Calculated values of shortest interatomic distance and volume per atom across crystals that contain rhodium

The table lists the shortest interatomic distance and volume per atom of 17 crystals that contain rhodium. We calculate all values with PBEsol in the unnamed code.

```
crystal             shortest distance (Å)  volume per atom (Å³)
NaRhS2O8 (C2/m)                     1.446                  12.2
AgRhS2O8 (C2/m)                     1.451                  12.4
Rb2TlRhF6 (Fm-3m)                   1.981                  18.6
LaRh3B2 (P6/mmm)                    2.215                  13.4
Rh3Si2 (P-3m1)                      2.375                  13.7
BeRh (CsCl type)                    2.385                  10.4
Rh2Si (Pnma)                        2.397                  13.0
RhSi (Pnma)                         2.409                  13.5
Rh2Ge (Pnma)                        2.471                  13.7
RhSi (P2_13)                        2.476                  12.8
FeRh (CsCl type)                    2.568                  13.0
TiRh (P4/mmm)                       2.670                  14.4
MgRh (CsCl type)                    2.671                  14.7
TiRh3 (Cu3Au type)                  2.688                  13.7
RhPb (P6/mmm)                       2.758                  20.6
BiRh (NiAs type)                    2.760                  20.6
YRh (CsCl type)                     2.930                  19.4
```

The shortest interatomic distance and the volume per atom follow a common trend: where the shortest interatomic distance is larger, the volume per atom is usually larger too. FeRh and Rb2TlRhF6 illustrate a departure: the shortest interatomic distance is 2.568 Å for FeRh and 1.981 Å for Rb2TlRhF6, but the volume per atom of FeRh (13.0 Å³) is smaller than that of Rb2TlRhF6 (18.6 Å³). We find a further counterexample in RhSi (P2_13) and Rh3Si2. With 2.476 Å, RhSi (P2_13) has the larger shortest interatomic distance, while Rh3Si2 reaches 2.375 Å. The volume per atom of RhSi (P2_13), however, is smaller, at 12.8 Å³ compared with 13.7 Å³ for Rh3Si2.